## Table of distance to the site's neighbours, change in volume per atom and substitution energy for fluorine-doped crystals that contain oxygen

This table lists the distance to the site's neighbours, change in volume per atom and substitution energy of 6 fluorine-doped crystals that contain oxygen, calculated with PBE in GPAW.

| crystal | crystal structure | defect | mean distance to neighbours (Å) | change in volume (%) | substitution energy (eV) |
|---|---|---|---|---|---|
| BaTiO3 | P4mm | F-doped, −2.4% biaxial strain in the (001) plane, cell of 30 atoms | 2.34 | -5.03 | -0.23 |
| Y2SiGeO7 | Cm | F-doped, cell of 33 atoms | 1.71 | 0.14 | 1.65 |
| CuBiTeO | P4/nmm | F-doped, cell of 32 atoms | 2.53 | 0.51 | -0.17 |
| ZrO2 | Ccce | F-doped, −3.6% biaxial strain in the (110) plane, cell of 24 atoms | 2.42 | 0.85 | 1.57 |
| SiGeN2O | Cm | F-doped, cell of 30 atoms | 1.99 | 1.59 | 1.59 |
| GeO2 | P4_2/mnm | F-doped, cell of 24 atoms | 2.10 | 3.63 | 0.56 |

F-doped Y2SiGeO7 comes out on top for substitution energy with 1.65 eV, while F-doped BaTiO3 sits at the bottom with -0.23 eV. The distance to the site's neighbours and the substitution energy mostly move in opposite directions, so a larger distance to the site's neighbours usually means a lower substitution energy.

Not every pair fits. The distance to the site's neighbours of F-doped CuBiTeO is larger than that of F-doped BaTiO3 (2.53 Å against 2.34 Å), and still the substitution energy of F-doped CuBiTeO is higher (-0.17 eV against -0.23 eV). For the 3 crystals that contain germanium, the mean substitution energy comes to 1.27 eV. The remaining crystals average 0.39 eV. All defects here are neutral. Their energies refer to atoms exchanged with the pure elements.